The table below lists the Debye temperature and density of states near the Fermi level of 10 crystals of space group Cmmm, calculated with HSE06 in the unnamed code. The mean atomic mass column needs no calculation of the crystal. The formula fixes it.

| crystal | elastic Debye temperature (K) | mean atomic mass (u) | DOS within 0.2 eV of the Fermi level (states/eV per atom) |
|---|---|---|---|
| AlMoO4 | 830.2 | 31.2 | 0.06 |
| Zr3VC4 | 778.9 | 46.6 | 0.23 |
| GaMoO4 | 687.7 | 38.3 | 0.08 |
| ZrTaCo4Si4 | 581.2 | 62.0 | 0.29 |
| ScWO4 | 555.1 | 48.8 | 0.08 |
| HfTi2N | 497.4 | 72.1 | 0.28 |
| Al3Rh5 | 471.9 | 74.4 | 0.32 |
| Al4Ni3Ag | 460.3 | 49.0 | 0.24 |
| LaWO4 | 377.8 | 64.5 | 0.34 |
| Al4Ni3Pt | 363.7 | 59.9 | 0.28 |

There is a clear tendency in the table. Crystals whose Debye temperature is higher usually have a density of states near the Fermi level that is lower. Not every pair follows this. For ZrTaCo4Si4 and Al4Ni3Ag the Debye temperature is 581.2 K and 460.3 K, and the density of states near the Fermi level is 0.29 states/eV per atom and 0.24 states/eV per atom, so ZrTaCo4Si4 has the higher Debye temperature but the higher density of states near the Fermi level. Al3Rh5 and Al4Ni3Pt also break the trend. Of the two, Al3Rh5 has the higher Debye temperature, 471.9 K compared with 363.7 K, yet its density of states near the Fermi level, 0.32 states/eV per atom, is higher than that of Al4Ni3Pt, 0.28 states/eV per atom. Among these crystals, Al4Ni3Pt has the lowest Debye temperature (363.7 K) and AlMoO4 the highest (830.2 K).